Table of maximum atomic spin moments, crystals that contain chromium

Below are maximum atomic spin moments of 13 crystals that contain chromium. The values come from PBEsol calculations run in GPAW. The mean atomic mass column comes from the chemical formula, not from the calculations.

```
crystal             max. spin moment of an atom (μB)  mean atomic mass (u)
Cr3Ag2TeS6 (P-62m)                             0.676                  57.6
CrFe2B3 (Amm2)                                 1.623                  32.7
CrSb2 (I4/mcm)                                 1.878                  98.5
Cr2CoRh (Heusler)                              1.921                  66.5
CrNiBi2O6 (R3)                                 2.149                  62.5
TiCrN2 (P-3m1)                                 2.193                  32.0
CrNiAs (Pmm2)                                  2.325                  61.9
MnCrO4 (Cmmm)                                  2.385                  28.5
ZrHf2Cr3N6 (Amm2)                              2.437                  57.4
CrFeCoCu (F-43m)                               2.498                  57.6
MnCrCoRh (P4/mmm)                              3.066                  67.2
CrCd2Ge2 (Imm2)                                3.259                  84.4
Zr2HfCrF12 (R-3m)                              3.739                  40.1
```

Within these crystals, maximum atomic spin moment says little about mean atomic mass. The largest maximum atomic spin moment in the table belongs to Zr2HfCrF12 (3.739 μB), the smallest to Cr3Ag2TeS6 (0.676 μB).